Given below are densities of states near the Fermi level of 12 crystals of four elements, as calculated with WC using SIESTA 5.4.2. Relaxation of the structures was done earlier, with r2SCAN, a different method. The mean atomic mass is given by the chemical formula alone and was not calculated.

```
crystal       structure  DOS within 0.2 eV of the Fermi level (states/eV per atom)  mean atomic mass (u)
Mg2Co3Cu3C2       P-4m2                                                       0.60                  44.0
Ca2LaPC            P4mm                                                       0.09                  52.4
Zr2Nb2CN3          P4mm                                                       0.35                  52.8
ZrHf2TiN4          P4mm                                                       0.36                  69.0
ZrRuPb2O6         Fm-3m                                                       0.30                  70.3
Pd2Ru3Si3Ge2       Cmmm                                                       0.32                  74.6
TiTa2CN2             Pm                                                       0.40                  75.0
ZrTa2NbN4          Cmmm                                                       0.38                  75.3
NbWCN              P3m1                                                       0.45                  75.7
Cs2AgPBr6        P4/mmm                                                       0.15                  88.4
Cs2HgPBr6        P4/mmm                                                       0.13                  97.7
InAu4Sn2Sb       I4/mmm                                                       0.42                 157.7
```

The mean atomic mass and the density of states near the Fermi level appear unrelated here. The mean atomic mass of Ca2LaPC (52.4 u) is close to that of Zr2Nb2CN3 (52.8 u). Their density of states near the Fermi level, however, is 0.09 states/eV per atom and 0.35 states/eV per atom respectively. At 0.60 states/eV per atom, the density of states near the Fermi level of Mg2Co3Cu3C2 is the highest in the table. The lowest is that of Ca2LaPC, at 0.09 states/eV per atom. A mean density of states near the Fermi level of 0.12 states/eV per atom is found for the 3 crystals that contain phosphorus, against 0.40 states/eV per atom for the rest.